Computed band gap, mean nearest-neighbour distance and density for crystals of space group P2_1/c

Using the unnamed code at the r2SCAN level, we obtained the band gap, mean nearest-neighbour distance and density of 9 crystals of space group P2_1/c, as listed below. Unlike the other columns, the mean atomic mass is obtained from the formula rather than from the calculations.

| crystal | band gap (eV) | mean nearest-neighbour distance (Å) | mean atomic mass (u) | density (g/cm³) |
|---|---|---|---|---|
| HfTiO4 | 2.55 | 1.97 | 48.4 | 7.02 |
| Al2AuPt | 0.00 | 2.52 | 111.5 | 11.30 |
| Ca2SiO4 | 5.46 | 1.82 | 24.6 | 3.04 |
| Li2SeO4 | 5.03 | 1.72 | 22.4 | 2.91 |
| PdIrGe2 | 0.00 | 2.47 | 111.0 | 11.66 |
| CO2 | 7.08 | 1.37 | 14.7 | 3.30 |
| FeAsSe | 0.56 | 2.33 | 69.9 | 7.40 |
| ZrSe2 | 0.65 | 2.67 | 83.1 | 5.79 |
| CoAs2 | 0.23 | 2.33 | 69.6 | 7.54 |

Of the crystals in the table, 4 contain oxygen. Their mean band gap is 5.03 eV, whereas that of the others is 0.29 eV. A higher density mostly goes together with a smaller band gap. Exceptions do occur. CO2 has a higher density than Li2SeO4 (3.30 g/cm³ against 2.91 g/cm³), yet its band gap is larger (7.08 eV against 5.03 eV).